For 7 crystals of space group Fdd2, this entry gives minimum direct gaps as obtained from HSE06@PBE calculations in GPAW. The geometries used here come from an earlier relaxation with PBEsol. Being fixed by the formula, the mean atomic mass is listed for reference and was not calculated.

| crystal | minimum direct gap (eV) | mean atomic mass (u) |
|---|---|---|
| Sr3As4 | 1.33 | 80.4 |
| Sr3P4 | 1.70 | 55.3 |
| Cs2Te | 2.89 | 131.1 |
| ZrP2S6 | 3.26 | 38.4 |
| As2O5 | 4.05 | 32.8 |
| ZrSiN2F2 | 4.56 | 30.9 |
| P2O5 | 7.60 | 20.3 |

In most cases, a crystal whose minimum direct gap is larger has a lower mean atomic mass. Compared with Sr3As4, Cs2Te has a larger minimum direct gap, 2.89 eV against 1.33 eV. Even so, its mean atomic mass of 131.1 u is higher than that of Sr3As4, 80.4 u. The minimum direct gap ranges from 1.33 eV for Sr3As4 to 7.60 eV for P2O5.